## Data set on crystals that contain tungsten: formation energy, volume per atom and density

This section reports the formation energy, volume per atom and density of 17 crystals that contain tungsten. The values were calculated with SIESTA 5.4.2, using PBEsol. The mean atomic mass listed for each crystal is fixed by its formula rather than computed.

| crystal | formation energy (eV/atom) | volume per atom (Å³) | mean atomic mass (u) | density (g/cm³) |
|---|---|---|---|---|
| Sr2ZnWO6 (Fm-3m) | -2.6750 | 12.5 | 52.05 | 6.91 |
| TiWMo2Si8 (I-4m2) | -0.5442 | 13.5 | 54.02 | 6.66 |
| MgWS4 (P2/c) | -0.7391 | 20.1 | 56.06 | 4.63 |
| Hf2WSiO8 (Pm) | -2.9407 | 11.0 | 58.07 | 8.79 |
| Al5RhWMo (P4/mmm) | -0.1531 | 14.8 | 64.70 | 7.27 |
| Al5AgWMo (P4/mmm) | -0.0780 | 15.2 | 65.32 | 7.11 |
| WS3 (P6/mmm) | -0.1313 | 27.1 | 70.00 | 4.29 |
| WMoN2 (Amm2) | -0.6376 | 10.1 | 76.95 | 12.70 |
| TaWMo2P4 (Amm2) | -0.7452 | 14.6 | 85.07 | 9.70 |
| TiVW2Se8 (Cmm2) | -0.4236 | 21.6 | 91.52 | 7.05 |
| Ta4WC5 (R-3m) | -0.5441 | 10.8 | 96.77 | 14.85 |
| TaWCN (R3m) | -0.5731 | 10.7 | 97.70 | 15.16 |
| TaWC (P3m1) | -0.4181 | 13.0 | 125.60 | 16.09 |
| TaRu2W (Pmmm) | -0.0449 | 15.1 | 141.73 | 15.58 |
| PtWTe4 (P-3m1) | 0.0250 | 25.3 | 148.22 | 9.72 |
| TiW6 (Fmmm) | -0.0258 | 15.8 | 164.42 | 17.29 |
| Pt6WMo2 (C2/m) | -0.3978 | 14.9 | 171.80 | 19.13 |

- A broad positive relation between mean atomic mass and density is observed: a higher mean atomic mass mostly goes with a higher density.
- This does not hold for WS3 compared with Sr2ZnWO6. With a higher mean atomic mass, 70.00 u versus 52.05 u, WS3 nonetheless has a lower density, 4.29 g/cm³ versus 6.91 g/cm³.
- WS3 is less dense than Sr2ZnWO6 despite its heavier atoms. This follows from the larger volume per atom of WS3, 27.1 Å³ against 12.5 Å³.
- Averaged over the 3 crystals that contain carbon, the density is 15.37 g/cm³. For the remaining crystals the mean is 9.77 g/cm³.
- The densities range from 4.29 g/cm³ for WS3 to 19.13 g/cm³ for Pt6WMo2.